## Table of minimum direct gap, volume per atom and density for crystals that contain bismuth

This table covers minimum direct gap, volume per atom and density for 16 crystals that contain bismuth. The numbers come from calculations. They were run in CP2K 2026.2 with PBE. The mean atomic mass is not a calculated result. It follows from the formula.

<table>
<tr><th>crystal</th><th>minimum direct gap (eV)</th><th>volume per atom (Å³)</th><th>mean atomic mass (u)</th><th>density (g/cm³)</th></tr>
<tr><td>NaTi2BiO6 (R3)</td><td>2.842</td><td>12.21</td><td>42.4</td><td>5.763</td></tr>
<tr><td>YScAlBiO6 (R3)</td><td>2.511</td><td>12.82</td><td>46.6</td><td>6.035</td></tr>
<tr><td>BaNaHfBiO6 (F-43m)</td><td>0.959</td><td>14.81</td><td>64.4</td><td>7.219</td></tr>
<tr><td>BiF3 (Pnma)</td><td>4.543</td><td>14.91</td><td>66.5</td><td>7.405</td></tr>
<tr><td>GaBi3O6 (R3)</td><td>2.385</td><td>15.48</td><td>79.3</td><td>8.505</td></tr>
<tr><td>Li2NbBiO6 (Amm2)</td><td>0.279</td><td>15.57</td><td>41.2</td><td>4.392</td></tr>
<tr><td>NaSr3BiO6 (R-3c)</td><td>2.048</td><td>16.23</td><td>53.7</td><td>5.497</td></tr>
<tr><td>Ba2BiSbO6 (R-3)</td><td>2.101</td><td>16.70</td><td>70.1</td><td>6.975</td></tr>
<tr><td>TaPb2BiO6 (Pmm2)</td><td>1.852</td><td>17.86</td><td>90.0</td><td>8.372</td></tr>
<tr><td>Cu3BiS3 (R-3)</td><td>0.608</td><td>19.16</td><td>70.8</td><td>6.140</td></tr>
<tr><td>Sc2BiF9 (Cmmm)</td><td>4.786</td><td>19.32</td><td>39.2</td><td>3.366</td></tr>
<tr><td>Bi3SbPClO4 (Cm)</td><td>0.974</td><td>19.55</td><td>87.9</td><td>7.466</td></tr>
<tr><td>ZrCoBi (half-Heusler)</td><td>1.546</td><td>20.39</td><td>119.7</td><td>9.751</td></tr>
<tr><td>BaCdBiF (P4/nmm)</td><td>0.166</td><td>28.54</td><td>119.4</td><td>6.950</td></tr>
<tr><td>Bi2Te2O (P4/nmm)</td><td>0.687</td><td>29.46</td><td>137.8</td><td>7.768</td></tr>
<tr><td>CuBiBr4 (Cmmm)</td><td>0.681</td><td>31.59</td><td>98.7</td><td>5.188</td></tr>
</table>

Compare the mean atomic mass with the density. Crystals with a higher mean atomic mass mostly have a higher density too. This is a tendency, not a rule. Not every pair fits. CuBiBr4 has the higher mean atomic mass, 98.7 u compared with 64.4 u for BaNaHfBiO6. Its density, 5.188 g/cm³, is lower than the 7.219 g/cm³ of BaNaHfBiO6. CuBiBr4 has the heavier atoms. Yet it is the less dense of the two. The reason is volume. Each atom of CuBiBr4 takes up 31.59 Å³, against 14.81 Å³ for BaNaHfBiO6. Density is mean atomic mass over volume per atom. The extra volume more than makes up for the extra mass. Among these crystals, ZrCoBi has the highest density. Sc2BiF9 has the lowest one.

Keep one limit in mind. The calculations do not show which crystals can be made. Some exist only in theory.